**Crystals with the rock-salt structure that contain nitrogen: transverse speed of sound, elastic constant C44 and lattice parameter a**

Here are calculated transverse speed of sound, elastic constant C44 and lattice parameter a for 7 crystals with the rock-salt structure that contain nitrogen. The calculations were done with PBEsol in the unnamed code.

```json
[
  {"crystal": "LaN", "transverse speed of sound (km/s)": 3.126, "C44 (GPa)": 69.6, "a (Å)": 5.2520},
  {"crystal": "PaN", "transverse speed of sound (km/s)": 2.631, "C44 (GPa)": 63.9, "a (Å)": 4.9056},
  {"crystal": "InN", "transverse speed of sound (km/s)": 3.503, "C44 (GPa)": 124.2, "a (Å)": 4.6478},
  {"crystal": "ScN", "transverse speed of sound (km/s)": 6.166, "C44 (GPa)": 171.1, "a (Å)": 4.4661},
  {"crystal": "GaN", "transverse speed of sound (km/s)": 4.582, "C44 (GPa)": 216.1, "a (Å)": 4.2196},
  {"crystal": "VN", "transverse speed of sound (km/s)": 5.286, "C44 (GPa)": 136.9, "a (Å)": 4.0732},
  {"crystal": "CrN", "transverse speed of sound (km/s)": 3.865, "C44 (GPa)": 66.2, "a (Å)": 4.0499}
]
```

I see a general tendency for a higher transverse speed of sound to go with a higher elastic constant C44. ScN does not fit the trend. Compared with GaN, its transverse speed of sound is higher (6.166 km/s against 4.582 km/s), while its elastic constant C44 is lower (171.1 GPa against 216.1 GPa). Of all entries, ScN has the highest transverse speed of sound, at 6.166 km/s, and PaN has the lowest, at 2.631 km/s.